**Crystals of space group P-3m1: volume per atom and maximum zone-centre phonon frequency without LO shift**

We ran PBEsol calculations in the unnamed code for 9 crystals of space group P-3m1. The table shows the resulting volume per atom and maximum zone-centre phonon frequency without LO shift.

| crystal | volume per atom (Å³) | max. phonon at Γ, no LO shift (cm⁻¹) |
|---|---|---|
| AlWN2 | 9.16 | 720.2 |
| Nb2N3 | 10.27 | 1099.1 |
| Mg2SnO4 | 12.06 | 719.1 |
| Cu2AuCl3 | 16.98 | 224.9 |
| Ni5CuSn6 | 16.98 | 262.7 |
| Cu2Sn3 | 20.60 | 166.8 |
| LaAl2As2 | 22.04 | 292.4 |
| AgAuSn2 | 22.56 | 174.9 |
| Cs5RbBr6 | 45.41 | 106.9 |

The maximum zone-centre phonon frequency without LO shift and the volume per atom tend to move in opposite directions. LaAl2As2 and Cu2AuCl3 go against this tendency. LaAl2As2 has the higher maximum zone-centre phonon frequency without LO shift (292.4 cm⁻¹ against 224.9 cm⁻¹), but its volume per atom is larger (22.04 Å³ against 16.98 Å³). Of all entries, Cs5RbBr6 has the largest volume per atom, 45.41 Å³. AlWN2 has the smallest one, 9.16 Å³.